The band gaps of crystals of space group C2

What follows is a table of 8 crystals of space group C2 together with their band gaps. The values are not measured but calculated, using G0W0@PBE as implemented in VASP. The geometries on which these values rest were obtained earlier by relaxation with PBEsol. Of the quantities in the table, only the mean atomic mass is not a calculated result, being given by the formula of each crystal.

| crystal | mean atomic mass (u) | band gap (eV) |
|---|---|---|
| LaScSi2O7 | 32.00 | 7.5 |
| TiSi2O6 | 22.23 | 7.2 |
| GeC3O8 | 19.72 | 7.1 |
| Si2SnO6 | 30.10 | 6.1 |
| B3BiO6 | 33.74 | 5.8 |
| ZrHfSe2S2 | 81.96 | 2.8 |
| Al2Cu2SeS3 | 44.53 | 2.3 |
| GePb2O6 | 64.78 | 0.7 |

The mean atomic mass and the band gap tend to run in opposite directions: where the mean atomic mass is higher, the band gap is mostly smaller. The tendency does not hold everywhere. Compared with GeC3O8, LaScSi2O7 has the higher mean atomic mass (32.00 u against 19.72 u) but a band gap that is larger, 7.5 eV against 7.1 eV. Averaged over the 3 crystals that contain silicon, the band gap comes to 6.9 eV, compared with 3.7 eV for the remainder.